I calculated the mean nearest-neighbour distance, net spin moment per atom and band gap of 9 crystals of four elements with r2SCAN in VASP 6.6.1, and the table below lists the results.

```json
[
  {"crystal": "LaCrTeO6", "structure": "P-31c", "mean nearest-neighbour distance (Å)": 1.99, "net moment per atom (μB)": 0.3, "band gap (eV)": 2.5},
  {"crystal": "Al6CoPtRh4", "structure": "P4/mmm", "mean nearest-neighbour distance (Å)": 2.56, "net moment per atom (μB)": 0.0, "band gap (eV)": 0.0},
  {"crystal": "Ba2NiMoO6", "structure": "Fm-3m", "mean nearest-neighbour distance (Å)": 2.13, "net moment per atom (μB)": 0.2, "band gap (eV)": 2.1},
  {"crystal": "CrNiPdPt", "structure": "P2/m", "mean nearest-neighbour distance (Å)": 2.65, "net moment per atom (μB)": 1.1, "band gap (eV)": 0.0},
  {"crystal": "TiTa2CrO8", "structure": "Imm2", "mean nearest-neighbour distance (Å)": 1.97, "net moment per atom (μB)": 0.3, "band gap (eV)": 0.2},
  {"crystal": "Ta6VSiC4", "structure": "P-6m2", "mean nearest-neighbour distance (Å)": 2.29, "net moment per atom (μB)": 0.2, "band gap (eV)": 0.0},
  {"crystal": "MnGaS2I", "structure": "P2/m", "mean nearest-neighbour distance (Å)": 2.51, "net moment per atom (μB)": 0.0, "band gap (eV)": 0.9},
  {"crystal": "CaMnC2O6", "structure": "R-3", "mean nearest-neighbour distance (Å)": 1.49, "net moment per atom (μB)": 0.5, "band gap (eV)": 3.4},
  {"crystal": "HfTi2TaO8", "structure": "Pmmm", "mean nearest-neighbour distance (Å)": 2.00, "net moment per atom (μB)": 0.1, "band gap (eV)": 0.0}
]
```

LaCrTeO6 and HfTi2TaO8 have nearly the same mean nearest-neighbour distance (1.99 Å and 2.00 Å), but clearly different band gaps (2.5 eV and 0.0 eV). Crystals with a larger mean nearest-neighbour distance mostly have a smaller band gap, though not in every case. Compare MnGaS2I and HfTi2TaO8. The mean nearest-neighbour distance of MnGaS2I is larger (2.51 Å against 2.00 Å), and still its band gap is larger (0.9 eV against 0.0 eV). Ba2NiMoO6 and TiTa2CrO8 also go against the trend. Ba2NiMoO6 has the larger mean nearest-neighbour distance of the two (2.13 Å against 1.97 Å), but its band gap is larger than that of TiTa2CrO8 (2.1 eV against 0.2 eV). Taking only the 3 crystals that contain tantalum, I get a mean band gap of 0.1 eV. The others give 1.5 eV.